**Worked example with films with (010) faces and their band gap, ionisation energy and electron affinity**

In this example we computed the band gap, ionisation energy and electron affinity of 10 films with (010) faces. Every calculation used HSE06 and was run in VASP. We did not relax the structures in this step. They had already been relaxed with PBE.

```
crystal         crystal structure    film  band gap (eV)  ionisation energy (eV)  electron affinity (eV)
LaBO3(010)                 P2_1/m  10.3 Å          5.490                     7.5                   2.002
YSc2N3(010)                  Immm   4.7 Å          1.602                     3.7                   2.059
Mg2TeS(010)                    Cm   6.5 Å          3.253                     6.1                   2.893
AlIn2AsP2(010)               Imm2  12.4 Å          1.934                     5.6                   3.676
Ge2TeS(010)                    Cm   4.0 Å          1.712                     5.5                   3.755
Al5SbAs3P(010)               Imm2   8.2 Å          1.448                     5.4                   3.991
Al3SbAsP(010)                Imm2   8.2 Å          1.411                     5.4                   3.998
MgSiP2(010)                Pna2_1   4.0 Å          2.389                     6.4                   4.025
SnS(010)                     Pnma   6.0 Å          1.332                     5.5                   4.183
GeSe2(010)                   Fdd2  22.1 Å          1.979                     6.4                   4.441
```

Of all the crystals, LaBO3(010) had the highest ionisation energy (7.5 eV), while YSc2N3(010) had the lowest (3.7 eV). When we sorted the crystals by ionisation energy, the band gap mostly rose along with it: where the ionisation energy was higher, the band gap was usually larger too. The trend breaks for SnS(010) and YSc2N3(010). Although the ionisation energy of SnS(010) is higher (5.5 eV, compared with 3.7 eV for YSc2N3(010)), the band gap of SnS(010) is smaller (1.332 eV, compared with 1.602 eV).